**Poisson's ratio, minimum optical phonon frequency and shear modulus across crystals that contain gold**

Below are the Poisson's ratio, minimum optical phonon frequency and shear modulus of 16 crystals that contain gold. None of these numbers are measured. They come from PET-OMAD-S calculations done in UPET. The mean atomic mass column comes from the chemical formula alone, not from the calculations.

```
crystal	structure	Poisson's ratio	mean atomic mass (u)	min. optical phonon at Γ (cm⁻¹)	shear modulus (GPa)
InAuSn	Amm2	0.4449	144	26.8	7.8
In4Au	Ccce	0.4381	131	24.2	7.1
InCuAu2	P-6m2	0.4148	143	48.3	21.4
In7Au4Sb	P-43m	0.4127	143	41.9	13.0
In2AuSb2	P-1	0.4100	134	32.3	10.9
AuPt	WC type	0.4045	196	40.3	46.7
AgAuPt2	C2/m	0.3843	174	68.8	49.8
InAuTe2	R3m	0.3828	142	21.9	11.8
Cu2AuSn	Ama2	0.3826	111	49.8	27.6
Ga3In2AuBi6	P3m1	0.3819	157	13.0	10.0
Au3Pd2Ir	C2/m	0.3751	166	74.8	54.0
AgAu	P4/mmm	0.3706	152	99.0	38.0
ScAuGe	half-Heusler	0.3402	105	163.0	39.0
Al2CuAu	P2/m	0.3185	79	91.2	49.7
HfInAu	half-Heusler	0.3039	163	139.6	56.4
RbAu3Se2	P-3m1	0.2844	139	36.4	6.5
```

Looking at the shear modulus, the range runs from 6.5 GPa for RbAu3Se2 up to 56.4 GPa for HfInAu. Crystals with a higher minimum optical phonon frequency tend to have a higher shear modulus as well, though this is a tendency rather than a strict rule. ScAuGe goes against this. Its minimum optical phonon frequency is higher than that of Au3Pd2Ir (163.0 cm⁻¹ against 74.8 cm⁻¹), yet its shear modulus is lower (39.0 GPa against 54.0 GPa). InAuTe2 and RbAu3Se2 break the pattern as well. Although RbAu3Se2 has the higher minimum optical phonon frequency (36.4 cm⁻¹, compared with 21.9 cm⁻¹ for InAuTe2), its shear modulus of 6.5 GPa is lower than the 11.8 GPa of InAuTe2. If you take only the 8 crystals that contain indium, their mean shear modulus is 17.3 GPa. For the others it is 38.9 GPa.